The table below lists the effective hole mass and minimum optical phonon frequency I have calculated so far for 17 crystals that contain yttrium, using PBEsol in GPAW.

| crystal | structure | hole mass (mₑ) | min. optical phonon at Γ (cm⁻¹) |
|---|---|---|---|
| Y2ScInN4 | P4mm | 0.37 | 51.40 |
| CsYSe2 | R-3m | 0.43 | 58.41 |
| YPS4 | I-4 | 0.56 | 83.09 |
| CsRbYTlCl6 | F-43m | 0.59 | -56.26 |
| Y2O3 | P-3m1 | 0.87 | 140.97 |
| LuYO3 | P3m1 | 0.87 | 120.51 |
| Li2YBiS4 | C2/m | 0.89 | 69.51 |
| YAlO3 | I4/mcm | 0.97 | -176.79 |
| YAlO3 | Imma | 0.97 | 116.53 |
| LaYAl2O6 | R32 | 0.98 | -94.34 |
| LuY2ScO6 | P-6m2 | 1.06 | 69.00 |
| YTaO4 | P-4m2 | 1.33 | -157.77 |
| YNbO4 | P-4m2 | 1.37 | -198.27 |
| YNbO4 | P2/c | 1.71 | 143.60 |
| YNbO4 | P2_1 | 1.75 | 112.68 |
| KY2AgO4 | C2/m | 1.81 | -33.93 |
| YTaO4 | I-4m2 | 2.88 | 14.81 |

I looked for a trend between minimum optical phonon frequency and effective hole mass but found none that is clear in these data. YNbO4 (P2/c) comes out with the highest minimum optical phonon frequency in the table, 143.60 cm⁻¹, while the lowest minimum optical phonon frequency, -198.27 cm⁻¹, belongs to YNbO4 (P-4m2).

Negative numbers in this phonon table stand for imaginary frequencies. Each one tells me that the structure, as given, is not stable. These results do not establish that all of the crystals can be made. Some of them exist so far only on paper.